We calculated the minimum direct gap and mean nearest-neighbour distance of 10 films that contain indium with PBEsol, using VASP, and collected the results in the table.

| crystal | crystal structure | film | minimum direct gap (eV) | mean nearest-neighbour distance (Å) |
|---|---|---|---|---|
| Ga5In3As2N10(11-20) | – | 8 Å, As at the surface | 1.193 | 1.941 |
| In2O3(010) | Pbcn | 11.1 Å | 0.321 | 2.117 |
| YSc2InN4(010) | C2/m | 8.2 Å | 0.762 | 2.151 |
| Sc2AlIn2N5(010) | Imm2 | 9.1 Å | 1.140 | 2.172 |
| ScInN2(010) | – | 9 Å, Sc at the surface | 1.875 | 2.232 |
| AlInAs2(11-20) | P3m1 | 12.4 Å | 1.135 | 2.492 |
| AlGa2In2As5(11-20) | R3m | 6.2 Å | 0.544 | 2.500 |
| AlInSbAs(11-20) | P3m1 | 8.6 Å | 1.161 | 2.541 |
| AlIn4As5(11-20) | R3m | 6.4 Å | 0.650 | 2.575 |
| In3SbAsP(010) | Cm | 6.5 Å | 0.761 | 2.606 |

ScInN2(010) has the largest minimum direct gap, 1.875 eV, and In2O3(010) the smallest, 0.321 eV. Knowing the minimum direct gap of a crystal here tells you little about its mean nearest-neighbour distance. A similar minimum direct gap does not mean a similar mean nearest-neighbour distance. YSc2InN4(010) and In3SbAsP(010) have a minimum direct gap of 0.762 eV and 0.761 eV, but a mean nearest-neighbour distance of 2.151 Å and 2.606 Å. Mean minimum direct gap: 1.242 eV for the 4 crystals that contain nitrogen, 0.762 eV for all others.